# Crystals of four elements: minimum direct gaps

This entry gives minimum direct gaps for 17 crystals of four elements. The values come from PBEsol calculations in GPAW. Structures were relaxed with PBE before these calculations. The mean atomic mass is given for reference. It follows directly from the formula.

```
crystal             minimum direct gap (eV)  mean atomic mass (u)
ZrSi2GeO8 (Pm)                          1.5                  29.0
BaNb2Bi2O11 (R-3m)                      0.7                  57.3
ScAl2Ga3N6 (P31m)                       2.6                  32.7
Cs2NaLaCl6 (Fm-3m)                      4.8                  64.0
LiGaAs2O7 (C2)                          2.6                  30.8
Ca2ZrSnO6 (P4/mmm)                      2.8                  38.6
HfTi2Sn3O9 (P4mm)                       2.0                  51.6
SrCaZr2O6 (P4/mmm)                      3.5                  40.6
Sr2IBrCl2 (R3m)                         4.1                  75.5
AlGa2InO6 (P-3m1)                       2.0                  37.7
Sr2TaAlO6 (Fm-3m)                       3.5                  47.9
YScSi2O7 (C2)                           4.8                  27.5
InSbTeS2 (Imm2)                         0.3                  85.7
HfSnPb2O6 (Pmm2)                        2.2                  80.8
Cs2NaYCl6 (Fm-3m)                       5.0                  59.0
Li2NbBiO6 (R3)                          1.6                  41.2
Si2SnCO8 (P3)                           2.6                  26.2
```

Minimum direct gap says little about mean atomic mass in this set. No clear pattern shows. Cs2NaYCl6 has the largest minimum direct gap in the table, 5.0 eV. InSbTeS2 has the smallest minimum direct gap, 0.3 eV. Crystals that contain chlorine number 3. On average their minimum direct gap is 4.6 eV. For the remaining crystals it is 2.3 eV.